**Calculated electron affinity, band gap and ionisation energy of films with (10-10) faces**

The electron affinity, band gap and ionisation energy shown below were not measured but calculated, with PBEsol in GPAW, for 16 films with (10-10) faces.

| crystal | crystal structure | film | electron affinity (eV) | band gap (eV) | ionisation energy (eV) |
|---|---|---|---|---|---|
| GaF3(10-10) | R-3c | 4.3 Å | 5.67 | 4.253 | 9.9 |
| LuF3(10-10) | P-3m1 | 13.4 Å | 2.15 | 6.596 | 8.8 |
| K2GeF6(10-10) | P-3m1 | 4.9 Å | 1.19 | 5.891 | 7.1 |
| ScAl2InO6(10-10) | P-3m1 | 5.6 Å | 4.02 | 2.405 | 6.4 |
| CsMgCl3(10-10) | P6_3/mmc | 6.2 Å | 1.09 | 5.128 | 6.2 |
| ZnO(10-10) | – | 8 Å, O at the surface | 4.88 | 0.985 | 5.9 |
| Zn3Te2Se(10-10) | – | 11 Å, Se at the surface | 3.89 | 1.526 | 5.4 |
| Zn6As3BrCl2(10-10) | P31m | 6.2 Å | 3.95 | 1.442 | 5.4 |
| AlAs(10-10) | wurtzite | 17.4 Å | 3.88 | 1.466 | 5.3 |
| Al3In3SbAs3P2(10-10) | P31m | 6.2 Å | 4.48 | 0.832 | 5.3 |
| AlIn5N6(10-10) | P31m | 5.2 Å | 4.75 | 0.333 | 5.1 |
| Ge(10-10) | R-3 | 6.4 Å, H-capped | 3.90 | 0.896 | 4.8 |
| GaSb(10-10) | wurtzite | 7.5 Å | 4.09 | 0.501 | 4.6 |
| Si(10-10) | P6_3/mmc | 16.6 Å, H-capped | 3.92 | 0.495 | 4.4 |
| Mg6Te5Se(10-10) | P-3m1 | 7.1 Å | 3.28 | 0.950 | 4.2 |
| NaSrAs(10-10) | P-62m | 13.5 Å | 2.32 | 0.477 | 2.8 |

Of all the crystals listed, LuF3(10-10) has the largest band gap (6.596 eV) and AlIn5N6(10-10) the smallest (0.333 eV). There is a clear trend between the band gap and the ionisation energy. On the whole, the crystals with a larger band gap also show a higher ionisation energy. The comparison of Mg6Te5Se(10-10) with AlIn5N6(10-10) goes against the trend. Although Mg6Te5Se(10-10) has the larger band gap of the two, 0.950 eV rather than 0.333 eV, its ionisation energy is lower: 4.2 eV against 5.1 eV.